Calculations with PET-OMAD-S in UPET 0.3.1 were carried out for 14 crystals that contain barium. The table gives the resulting Poisson's ratio and elastic constant C11.

\begin{tabular}{lrrr}
\hline
crystal & structure & Poisson's ratio & C11 (GPa) \\
\hline
Ba2Sb & I4/mmm & 0.2531 & 40.3 \\
Ba3Si2 & P4\_32\_12 & 0.2771 & 51.7 \\
BaPb2 & CdI2 type & 0.2983 & 53.1 \\
BaNaAs & P-6m2 & 0.3171 & 58.9 \\
BaS3 & P-42\_1m & 0.2525 & 63.5 \\
BaSrIN & R3m & 0.2733 & 69.9 \\
Ba3Zr2Te3S4 & I4mm & 0.3084 & 81.3 \\
BaPdTe & I4\_1md & 0.3175 & 82.9 \\
BaO & NiAs type & 0.3256 & 108.8 \\
BaGaSiH & P3m1 & 0.2062 & 117.9 \\
Ba2TiSnO6 & Fm-3m & 0.2408 & 279.6 \\
Ba2TiMoO6 & P4/mmm & 0.2653 & 324.6 \\
BaNbO3 & cubic perovskite & 0.2812 & 337.0 \\
BaSrHf2O6 & P4/mmm & 0.2487 & 338.0 \\
\hline
\end{tabular}

The highest elastic constant C11 in the table belongs to BaSrHf2O6 (338.0 GPa), the lowest to Ba2Sb (40.3 GPa). In this table, the Poisson's ratio shows no clear dependence on the elastic constant C11. Among the crystals in the table, 5 contain oxygen. Their mean elastic constant C11 is 277.6 GPa, while that of the rest is 68.8 GPa.